Calculated change in volume per atom, maximum gap near the Fermi level and distance to the site's neighbours of point defects in crystals that contain oxygen

We calculated the change in volume per atom, maximum gap near the Fermi level and distance to the site's neighbours of 13 point defects in crystals that contain oxygen. The calculations used PBEsol and were run in VASP.

```
crystal,crystal structure,defect,change in volume (%),max. gap near the Fermi level (eV),mean distance to neighbours (Å)
YScSi2O7,C2,14.3% N,2.772,2.891,1.7112
MgZnO2,Amm2,"25% Al, −0.5% biaxial strain in the (10-10) plane",0.151,1.252,1.8927
TaNbO5,P2_1/m,"V-doped, cell of 28 atoms",-1.879,1.404,1.9509
Ta2O5,Cmmm,12.5% W,-0.584,1.880,1.9465
BaSrTi2O6,P4mm,16.7% N,1.435,0.871,1.9537
Li2NbBiO6,R-3,25% Sn,-0.641,1.488,2.0717
NaLaO2,R-3m,"Hg-doped, cell of 28 atoms",1.331,2.066,2.7550
ZnO,wurtzite,"Li-doped, cell of 36 atoms",-1.021,0.956,1.9705
GaInO3,R3c,"Al-doped, cell of 40 atoms",-0.872,1.785,1.9594
GeC3O8,C2,12.5% N,-0.220,3.009,1.4530
Al2O3,R-3c,"Se-doped, cell of 40 atoms",2.734,1.514,2.1981
Ni2SiO4,spinel,25% Ga,1.496,0.376,1.8694
Mg6CdO7,R-3m,4.76% Cl,5.016,2.121,2.3924
```

Of all crystals in the table, GeC3O8 with 12.5% N has the largest maximum gap near the Fermi level and Ni2SiO4 with 25% Ga the smallest. No clear link between the change in volume per atom and the maximum gap near the Fermi level appears in these results. A similar change in volume per atom does not mean a similar maximum gap near the Fermi level. YScSi2O7 with 14.3% N has 2.772 % and Se-doped Al2O3 has 2.734 %, but their maximum gaps near the Fermi level are 2.891 eV and 1.514 eV.